Using SevenNet 0.13.0 with SevenNet-0, the density, lattice parameter a and formation energy were calculated for 6 crystals of space group Pmmm that contain tungsten, and the table below presents them side by side. While the other values are calculated, the mean atomic mass simply follows from the chemical formula of each crystal.

```
crystal	density (g/cm³)	a (Å)	formation energy (eV/atom)	mean atomic mass (u)
CoNiW2	15.15	2.66	-0.008	121
CoNi2W	12.39	2.64	-0.062	90
TaNbW2	15.55	3.28	-0.146	160
TaVW2	15.54	3.18	-0.159	150
TiTaW2	14.90	3.23	-0.187	149
TaW2Mo	16.19	3.23	-0.198	161
```

Of all the crystals in the table, TaNbW2 has the largest lattice parameter a, at 3.28 Å, whereas CoNi2W has the smallest lattice parameter a, at 2.64 Å. On the whole, the lattice parameter a and the mean atomic mass rise together: where the lattice parameter a is larger, the mean atomic mass is mostly higher too, with some exceptions.

TaNbW2 and TaW2Mo run against this tendency. TaNbW2 has the larger lattice parameter a (3.28 Å against 3.23 Å), while its mean atomic mass of 160 u is lower than the 161 u of TaW2Mo. Although CoNiW2 and CoNi2W hardly differ in lattice parameter a (2.66 Å and 2.64 Å), they are clearly apart in mean atomic mass, the values being 121 u for CoNiW2 and 90 u for CoNi2W.